The table below lists the maximum gap near the Fermi level and maximum atomic spin moment of 8 point defects in crystals that contain oxygen, calculated with PBE in SIESTA. The geometries were not optimized with the present method. They had been relaxed with PBEsol in advance.

```
crystal,crystal structure,defect,max. gap near the Fermi level (eV),max. spin moment of an atom (μB)
Mn2In2O7,Fd-3m,"Mn-on-In antisite, cell of 44 atoms",0.3,3.90
YVO4,I4_1/amd,"V-on-Y antisite, cell of 36 atoms",1.5,1.82
NaNbO3,R-3,"Nb vacancy, cell of 39 atoms",2.8,0.96
K3NaCr2O8,P-3m1,4.17% Br,2.6,0.83
ZrO2,P2_1/c,"Zr vacancy, cell of 23 atoms",3.1,0.76
CuRhO2,R-3m,"Ni-doped, cell of 28 atoms",0.4,0.53
Al2GaInO6,R3,"Ga vacancy, cell of 39 atoms",2.9,0.42
Zr3HfO8,Amm2,"Li interstitial, cell of 25 atoms",3.7,0.16
```

The maximum gap near the Fermi level ranges from 0.3 eV for the Mn-on-In antisite in Mn2In2O7 to 3.7 eV for the Li interstitial in Zr3HfO8. The maximum atomic spin moment and the maximum gap near the Fermi level show a broad tendency to run in opposite directions. Crystals with a larger maximum atomic spin moment mostly have a smaller maximum gap near the Fermi level. Against this tendency, the Nb vacancy in NaNbO3 has a larger maximum atomic spin moment than Ni-doped CuRhO2 (0.96 μB and 0.53 μB) but a larger maximum gap near the Fermi level (2.8 eV and 0.4 eV).